The table below lists the mean nearest-neighbour distance and ionisation energy of 11 films that contain germanium, all calculated with PBEsol in GPAW.

| crystal | crystal structure | film | mean nearest-neighbour distance (Å) | ionisation energy (eV) |
|---|---|---|---|---|
| SiGeO4(010) | Pmn2_1 | 8.7 Å | 1.80 | 8.4 |
| GeTe(10-10) | NiAs type | 7.4 Å | 2.78 | 4.3 |
| BeGeAs2(11-20) | P3m1 | 9.5 Å | 2.27 | 5.1 |
| MgGeO3(100) | C2/m | 12.4 Å | 1.82 | 7.9 |
| Si3GeC2(100) | Imm2 | 8.0 Å | 1.95 | 5.2 |
| Ge3SnTe4(010) | Cm | 4.2 Å | 2.79 | 4.4 |
| Ge2BiSbTe5(010) | Cm | 12.1 Å | 2.81 | 4.6 |
| MgGeAsP(11-20) | R3m | 8.0 Å | 2.39 | 4.8 |
| Ge5Te3S2(010) | Cm | 8.0 Å | 2.58 | 4.8 |
| GeSnO4(010) | – | 7 Å, O at the surface | 1.88 | 7.5 |
| Si2GeN4(010) | P2_1/m | 5.9 Å | 1.70 | 6.2 |

There is a tendency here: the higher the ionisation energy, the smaller the mean nearest-neighbour distance. It does not hold for every pair. Compared with Si2GeN4(010), MgGeO3(100) has the higher ionisation energy (7.9 eV against 6.2 eV), yet its mean nearest-neighbour distance of 1.82 Å is larger than the 1.70 Å of Si2GeN4(010).